## Results for point defects in crystals that contain niobium, outward shift of the neighbours and density of states near the Fermi level

The table below lists the outward shift of the neighbours and density of states near the Fermi level of 13 point defects in crystals that contain niobium, all calculated with PBE in VASP.

```
crystal	crystal structure	defect	mean outward shift of neighbours (Å)	DOS within 0.4 eV of the Fermi level (states/eV per atom)
TaNbN	P31m	N vacancy (site 1 of 2), cell of 26 atoms	0.007	0.5
NbWMoSi6	I4mm	Mo-on-W antisite, cell of 36 atoms	-0.004	0.2
Ti2Ta2NbC5	C2/m	C vacancy (next to 1 Nb, 2 Ta and 3 Ti), cell of 29 atoms	0.106	0.3
Nb2InC	P6_3/mmc	C-on-In antisite, cell of 32 atoms	-0.025	0.5
NbRu3O8	Cmmm	Ru vacancy (site 1 of 2), cell of 23 atoms	0.172	0.6
Ta2NbN3	P-6m2	Nb-on-Ta antisite, cell of 24 atoms	0.009	0.1
NbMn2Al	Heusler	Mn vacancy, cell of 31 atoms	-0.064	0.7
TiNbN2	P-6m2	Nb-on-Ti antisite, cell of 36 atoms	0.014	0.4
Nb3Pb	Pm-3n	Pb-on-Nb antisite, cell of 32 atoms	0.075	0.8
YNbC2	R-3m	Nb-on-Y antisite, cell of 28 atoms	-0.138	0.2
ZrNbF6	Fm-3m	Zr vacancy, cell of 31 atoms	0.222	0.6
Nb2AlC	P6_3/mmc	Al-on-C antisite, −0.75% biaxial strain in the (0001) plane, cell of 32 atoms	0.184	0.4
TiNbCo4	F-43m	Nb-on-Ti antisite, cell of 24 atoms	0.009	1.5
```

Comparing the density of states near the Fermi level with the outward shift of the neighbours row by row, no consistent pattern shows up. Of all the entries, the Zr vacancy in ZrNbF6 shows the largest outward shift of the neighbours (0.222 Å) and the Nb-on-Y antisite in YNbC2 the smallest (−0.138 Å).